Below: band gap, density and mean nearest-neighbour distance for 7 crystals of space group I4_1md, as calculated with mBEEF in VASP.

| crystal | band gap (eV) | density (g/cm³) | mean nearest-neighbour distance (Å) |
|---|---|---|---|
| Ga2TeS2 | 2.62 | 4.07 | 2.354 |
| Ga2TeSe2 | 2.27 | 4.69 | 2.460 |
| NbAs | 0.00 | 8.19 | 2.596 |
| RuWO4 | 0.31 | 8.84 | 1.924 |
| HfWO4 | 0.00 | 10.05 | 1.979 |
| IrWO4 | 0.00 | 11.03 | 1.957 |
| TaP | 0.00 | 11.47 | 2.503 |

The mean nearest-neighbour distance was largest for NbAs (2.596 Å) and smallest for RuWO4 (1.924 Å). No clear relation between the band gap and the mean nearest-neighbour distance was seen in this table.